Films with (11-20) faces: calculated mean nearest-neighbour distance and surface energy

Calculations with rev-vdW-DF2, run in CP2K, gave the mean nearest-neighbour distance and surface energy of 8 films with (11-20) faces, which are listed in the table.

<table>
<tr><th>crystal</th><th>crystal structure</th><th>film</th><th>mean nearest-neighbour distance (Å)</th><th>surface energy (J/m²)</th></tr>
<tr><td>Pb2SeS(11-20)</td><td>R-3m</td><td>4.3 Å</td><td>2.78</td><td>0.34</td></tr>
<tr><td>GeSnTeSe(11-20)</td><td>R3m</td><td>8.5 Å</td><td>2.74</td><td>0.40</td></tr>
<tr><td>PdTeSe(11-20)</td><td>P3m1</td><td>7.8 Å</td><td>2.60</td><td>0.87</td></tr>
<tr><td>Ba2N(11-20)</td><td>R-3m</td><td>9.9 Å</td><td>2.59</td><td>0.42</td></tr>
<tr><td>CdZnS2(11-20)</td><td>P3m1</td><td>5.9 Å</td><td>2.36</td><td>0.48</td></tr>
<tr><td>HfN(11-20)</td><td>wurtzite</td><td>3.5 Å</td><td>2.12</td><td>1.11</td></tr>
<tr><td>Al2CS(11-20)</td><td>R-3m</td><td>8.0 Å</td><td>2.10</td><td>1.76</td></tr>
<tr><td>LuB2(11-20)</td><td>P6/mmm</td><td>8.0 Å</td><td>2.02</td><td>2.84</td></tr>
</table>

Crystals with a larger mean nearest-neighbour distance mostly had a lower surface energy. The tendency did not hold for PdTeSe(11-20) and Ba2N(11-20). Although the mean nearest-neighbour distance of PdTeSe(11-20) was larger (2.60 Å, compared with 2.59 Å), its surface energy came out higher (0.87 J/m², compared with 0.42 J/m²). Of the crystals in the table, Pb2SeS(11-20) had the largest mean nearest-neighbour distance, at 2.78 Å, and LuB2(11-20) the smallest mean nearest-neighbour distance, at 2.02 Å.